The table lists 18 point defects in crystals that contain hafnium with their substitution energy and density of states near the Fermi level. All values were calculated with PBEsol in VASP.

```
crystal     crystal structure                      defect  substitution energy (eV)  DOS within 0.4 eV of the Fermi level (states/eV per atom)
Hf2TiN3                I4/mmm  Zr-doped, cell of 30 atoms                     0.130                                                      0.355
ZrHf2CN2               I4/mmm  Ti-doped, cell of 30 atoms                     0.096                                                      0.232
HfW2              cubic Laves   V-doped, cell of 24 atoms                     1.704                                                      0.466
HfTi2CN2                 Imm2  Mo-doped, cell of 30 atoms                     2.425                                                      0.334
ZrHfTiN3                 P3m1  Ta-doped, cell of 24 atoms                     1.602                                                      0.340
ZrHfN2                  P-6m2  Ti-doped, cell of 36 atoms                     0.478                                                      0.257
Hf2ZnCuSi4              P-4m2  Cd-doped, cell of 32 atoms                     1.054                                                      0.175
HfTiIr2Si4                 Pm  Pt-doped, cell of 32 atoms                    −0.066                                                      0.493
HfTa4NbC6                P2/m   O-doped, cell of 24 atoms                    −2.314                                                      0.290
Hf2NbCN2                 P3m1  Mo-doped, cell of 24 atoms                     3.132                                                      0.303
ZrHf3N4                P4/mmm   O-doped, cell of 32 atoms                    −1.178                                                      0.325
Hf2SiGeTe2              P-4m2   V-doped, cell of 24 atoms                     1.780                                                      0.293
Hf2Ti2NbN5                R3m   W-doped, cell of 40 atoms                     2.267                                                      0.381
Hf3TiN4                  Pmmm  Zr-doped, cell of 32 atoms                     0.087                                                      0.329
HfTi2TaSi8                 Pm   V-doped, cell of 24 atoms                     1.094                                                      0.413
HfN                 rock salt  Au-doped, cell of 54 atoms                     6.486                                                      0.265
Hf3Ru3As2P                P-6  Sb-doped, cell of 27 atoms                     1.165                                                      0.481
HfTaN2                  P-6m2   P-doped, cell of 36 atoms                     3.923                                                      0.342
```

Among these crystals, the substitution energy of Au-doped HfN is highest, namely 6.486 eV. That of O-doped HfTa4NbC6 is lowest, namely −2.314 eV. The table gives no sign of a clear link between the substitution energy and the density of states near the Fermi level.

Each defect is neutral. Its energy is stated for atoms exchanged with the pure elements.